## Table of electron affinity, ionisation energy and minimum direct gap for films with (010) faces

This table collects calculated electron affinity, ionisation energy and minimum direct gap for 7 films with (010) faces. The method throughout is r2SCAN+rVV10, and the program is VASP. Before these calculations, the structures had been relaxed with another method, r2SCAN.

| crystal | crystal structure | film | electron affinity (eV) | ionisation energy (eV) | minimum direct gap (eV) |
|---|---|---|---|---|---|
| GeSnN2(010) | Ima2 | 11.5 Å | 3.738 | 4.539 | 1.27 |
| RuAs4(010) | P2_1/c | 10.2 Å | 4.770 | 4.978 | 0.31 |
| MgCd2C3N6(010) | C2/m | 15.5 Å | 2.507 | 5.075 | 2.68 |
| Cd2HgTe2S(010) | Imm2 | 8.9 Å | 4.516 | 5.522 | 1.01 |
| BaAg2SnS4(010) | I222 | 7.1 Å | 3.940 | 5.942 | 2.00 |
| NbVO5(010) | Cm | 9.2 Å | 4.952 | 7.017 | 2.20 |
| SnSiO4(010) | P2_12_12 | 7.4 Å | 5.088 | 7.321 | 2.30 |

The electron affinity and the ionisation energy tend to go together here. Where the electron affinity is larger, the ionisation energy is mostly higher as well. One exception is RuAs4(010). Its electron affinity is larger than that of BaAg2SnS4(010) (4.770 eV against 3.940 eV), yet its ionisation energy is lower (4.978 eV against 5.942 eV). The highest ionisation energy in the table belongs to SnSiO4(010) (7.321 eV). The lowest ionisation energy belongs to GeSnN2(010) (4.539 eV).